Crystals that contain tungsten, shear modulus and formation energy from calculation

We report calculated shear modulus and formation energy for 9 crystals that contain tungsten. Calculations used SevenNet-l3i5 in SevenNet.

```
crystal            shear modulus (GPa)  formation energy (eV/atom)
Ag3W (I4/mmm)                    36.94                      0.8436
Ta2W2Si7Ge (Imm2)                92.05                     −0.3023
GaWN2 (P6_3/mmc)                 58.92                     −0.1904
Nb2WCN2 (Amm2)                  117.96                     −0.4778
Cr2WMoN4 (P3m1)                  94.65                     −0.4424
WMoN2 (Pmc2_1)                  108.35                     −0.3435
TaWMo2P4 (Pmm2)                  94.87                     −0.7464
Ta2WN3 (R32)                    145.85                     −0.8018
W2MoN3 (P-6m2)                   98.71                     −0.1930
```

The data show a general trend of shear modulus falling with increasing formation energy. For WMoN2 and TaWMo2P4 the trend does not hold: WMoN2 has the higher formation energy (−0.3435 eV/atom, −0.7464 eV/atom for TaWMo2P4), and its shear modulus of 108.35 GPa is higher than the 94.87 GPa of TaWMo2P4. Mean formation energy: −0.6168 eV/atom for the 3 crystals that contain tantalum, −0.1339 eV/atom for the rest.

Such calculations give no indication of whether every crystal here can be made. Some are hypothetical.